For 13 crystals that contain oxygen, the table gives the volume per atom and density, as calculated with r2SCAN+rVV10 in VASP.

```
crystal                    volume per atom (Å³)  density (g/cm³)
BaSnO3 (cubic perovskite)                14.080            7.171
MgZnO2 (R3m)                             11.740            4.303
Ba2ZrTiO6 (P4mm)                         13.830            6.120
YMgNO (P4/mmm)                           12.599            4.719
LuYO3 (P6_3/mmc)                         14.600            7.094
TiSiO4 (F-43m)                           20.470            1.892
HfO2 (rutile)                            12.333            9.447
Al2Ge2O5 (P-3m1)                         10.843            4.751
Ba2ZrSnO6 (Fm-3m)                        14.353            6.717
Zn3GeO4 (R3m)                            12.064            5.726
WMoO6 (Pm)                               12.253            6.366
MgZn2Sn3O6 (P4mm)                        16.722            5.025
SiGe3O8 (Pmmm)                            8.982            5.761
```

There is no clear relation between the volume per atom and the density of these crystals. The density follows from two quantities: the mean atomic mass in u and the volume per atom in Å³. Their ratio, times 1.6605, is the density in g/cm³. HfO2 has the highest density in the table, 9.447 g/cm³, and TiSiO4 the lowest, 1.892 g/cm³.